## Volume per atom and formation energy of crystals that contain ruthenium

We have now calculated the volume per atom and formation energy for 8 crystals that contain ruthenium, using PBEsol in GPAW 26.7.0, and the results are collected in the table.

| crystal | volume per atom (Å³) | formation energy (eV/atom) |
|---|---|---|
| CrRuCN (P6_3mc) | 8.932 | 0.09 |
| ScRuBi2O6 (R3) | 12.717 | −1.68 |
| MnAl4NiRu2 (Cmmm) | 12.768 | −0.55 |
| Ru2SiGe (P3m1) | 12.953 | −0.48 |
| IrRu (Cmmm) | 14.173 | 0.47 |
| RuW (Imma) | 14.562 | 0.10 |
| NbRu (Cmmm) | 15.406 | −0.06 |
| ZrRuSi (P-62m) | 15.584 | −0.98 |

The volume per atom ranges from 8.932 Å³ for CrRuCN up to 15.584 Å³ for ZrRuSi. Across these crystals, the formation energy does not follow the volume per atom in any obvious direction. The volume per atom barely separates ScRuBi2O6 from MnAl4NiRu2, at 12.717 Å³ and 12.768 Å³, while the formation energy does, at −1.68 eV/atom and −0.55 eV/atom.